Lattice parameter a and density of crystals of space group P3m1 that contain germanium

For this exercise I calculated the lattice parameter a and density of 7 crystals of space group P3m1 that contain germanium with revPBE, running GPAW, and collected the results in the table below. I did not calculate the mean atomic mass. It comes directly from the chemical formula.

```
crystal,a (Å),mean atomic mass (u),density (g/cm³)
SiGe2,4.025,57.8,4.2
Si2Ge2SnC,3.861,55.4,4.5
Ge2Sn,4.322,88.0,5.1
Si2Ge2PbC,3.929,70.1,5.4
Ge2C,3.490,52.4,5.5
TaSi2Ge2C,3.793,65.7,5.8
SiGePb2C4,3.473,70.4,7.7
```

The lattice parameter a ranges from 3.473 Å for SiGePb2C4 up to 4.322 Å for Ge2Sn. Crystals with a higher density mostly have a smaller lattice parameter a. There are exceptions, such as Ge2Sn and SiGe2: Ge2Sn has the higher density (5.1 g/cm³ against 4.2 g/cm³), yet its lattice parameter a is larger (4.322 Å against 4.025 Å).